# A computational survey of band gaps in crystals of four elements

Calculated values of the band gaps are presented for 14 crystals of four elements. The calculations were carried out with GPAW at the HSE06@PBE level. Prior to these calculations, all structures were relaxed using PBE. Unlike the other columns, the mean atomic mass is determined by the formula and not by calculation. The synthesisability of all these crystals cannot be assessed from such calculations, and certain of them are known only as hypothetical structures.

| crystal | structure | band gap (eV) | mean atomic mass (u) |
|---|---|---|---|
| Sr2ZrSnO6 | C2/m | 5.57 | 48.1 |
| CsLiTeO4 | I-4 | 4.66 | 47.3 |
| K2Si2Ge2O7 | P-3m1 | 4.60 | 30.1 |
| Sr3MgPtO6 | R-3c | 4.29 | 52.6 |
| SrLi4Te2Br2 | P4/mmm | 3.05 | 58.9 |
| TaSbP4O10 | Pc | 2.86 | 36.7 |
| MgZn2CdO4 | Cm | 2.33 | 41.4 |
| Mg3PbTe2Se2 | Pm | 1.98 | 86.7 |
| AlGaIn2P4 | Fmm2 | 1.98 | 56.3 |
| Ca4BiAsO | I4mm | 1.95 | 65.7 |
| Mg3Zn2CdTe6 | Pm | 1.92 | 90.1 |
| LuAlCdC2 | P-4m2 | 1.24 | 67.7 |
| ZnCd3Te2Se2 | Cmm2 | 1.16 | 102.0 |
| Al6Sb2As3P | P3m1 | 1.01 | 55.1 |

Across the table, the band gap spans from 1.01 eV in Al6Sb2As3P up to 5.57 eV in Sr2ZrSnO6. A higher mean atomic mass is, for the most part, accompanied by a smaller band gap. Comparing Mg3PbTe2Se2 with Al6Sb2As3P illustrates a departure from the trend. With a mean atomic mass of 86.7 u against 55.1 u, Mg3PbTe2Se2 might be expected to follow the pattern, yet its band gap of 1.98 eV is larger than the 1.01 eV found for Al6Sb2As3P. A mean band gap of 3.75 eV is obtained for the 7 crystals that contain oxygen, as opposed to 1.76 eV for the rest of the set.